Table of crystals that contain arsenic with their minimum direct gaps

The table lists the minimum direct gaps of 12 crystals that contain arsenic, calculated with PBEsol in ABINIT. We take the mean atomic mass from the chemical formula. No calculation is needed for it.

```
crystal     structure  minimum direct gap (eV)  mean atomic mass (u)
BaCaAsI          Pmm2                      0.9                 94.81
BaGa2As2       P2_1/c                      1.3                 85.32
Ga2In2AsP3        R3m                      0.2                 67.12
Ga5As2P3           C2                      1.2                 59.14
GaBAs2          P-4m2                      0.6                 57.59
NaZnAs         P4/nmm                      0.4                 54.43
B5SbAs4           R3m                      1.7                 47.55
NaMgAs         P4/nmm                      1.0                 40.74
Li2TaAsO6         R-3                      3.3                 36.57
Al7As2P3N2         Cm                      0.8                 32.83
Al2B2AsP3        Amm2                      0.4                 30.43
B8SbAsP6         Amm2                      1.1                 29.31
```

We find no clear pattern between the minimum direct gap and the mean atomic mass in these crystals. The smallest minimum direct gap belongs to Ga2In2AsP3 (0.2 eV), the largest minimum direct gap to Li2TaAsO6 (3.3 eV). Calculations of this kind do not show whether all of these crystals can be made, and some of them exist only on paper.